# Properties of point defects in crystals that contain indium: distance to the site's neighbours and maximum gap near the Fermi level

Using the unnamed code, the distance to the site's neighbours and maximum gap near the Fermi level of 7 point defects in crystals that contain indium were calculated with PBEsol. The results are tabulated below.

| crystal | crystal structure | defect | mean distance to neighbours (Å) | max. gap near the Fermi level (eV) |
|---|---|---|---|---|
| GaIn2AsP2 | Cm | Hg-doped, cell of 36 atoms | 2.5411 | 0.3 |
| AlGaInSb3 | Cm | Ge-doped, cell of 36 atoms | 2.5370 | 0.3 |
| InAgS2 | I-42d | Cd-doped, cell of 32 atoms | 2.5089 | 0.3 |
| Ga7InP8 | I-4m2 | As-doped, cell of 32 atoms | 2.4420 | 1.3 |
| La2ScInO6 | P2_1/c | Pb-doped, cell of 40 atoms | 2.2821 | 1.8 |
| InP | zinc blende | Be-doped, cell of 32 atoms | 2.2151 | 0.8 |
| KInP2S7 | C2 | Si-doped, cell of 33 atoms | 2.1356 | 1.9 |

- At the top of the range in distance to the site's neighbours stands Hg-doped GaIn2AsP2 with 2.5411 Å. At the bottom stands Si-doped KInP2S7 with 2.1356 Å.
- In general, the maximum gap near the Fermi level is smaller where the distance to the site's neighbours is larger.
- Not all crystals follow this pattern. For As-doped Ga7InP8, the distance to the site's neighbours is 2.4420 Å and thus larger than the 2.2151 Å of Be-doped InP, while the maximum gap near the Fermi level of As-doped Ga7InP8 (1.3 eV) is larger than that of Be-doped InP (0.8 eV).
- Averaged over the 3 crystals that contain gallium, the distance to the site's neighbours is 2.5067 Å. The remaining crystals average 2.2854 Å.